The table below gives the change in volume per atom and maximum gap near the Fermi level for 8 point defects in crystals that contain tungsten. All values were obtained from PBEsol calculations carried out in Quantum ESPRESSO.

```
crystal   crystal structure                      defect  change in volume (%)  max. gap near the Fermi level (eV)
WPb2O5                 C2/m                    12.5% Sb                 −1.94                                 2.7
CaWO4                I4_1/a   V-doped, cell of 24 atoms                 −1.01                                 3.5
WMoO6                  P4mm   V-doped, cell of 32 atoms                 −0.59                                 0.3
W3MoO12                Amm2   F-doped, cell of 32 atoms                 −0.30                                 0.5
Li2ZrWO6                 R3  Mo-doped, cell of 40 atoms                 −0.10                                 2.8
WO3                  P4/nmm                    12.5% Nb                  1.00                                 0.8
SrWO4                I4_1/a                     12.5% N                  1.16                                 3.0
WSnO5                    C2  In-doped, cell of 28 atoms                  1.31                                 2.4
```

With a maximum gap near the Fermi level of 3.5 eV, V-doped CaWO4 stands at the upper end of the range, while V-doped WMoO6, at 0.3 eV, marks the lower end. Across the crystals listed, the maximum gap near the Fermi level gives no reliable indication of the change in volume per atom.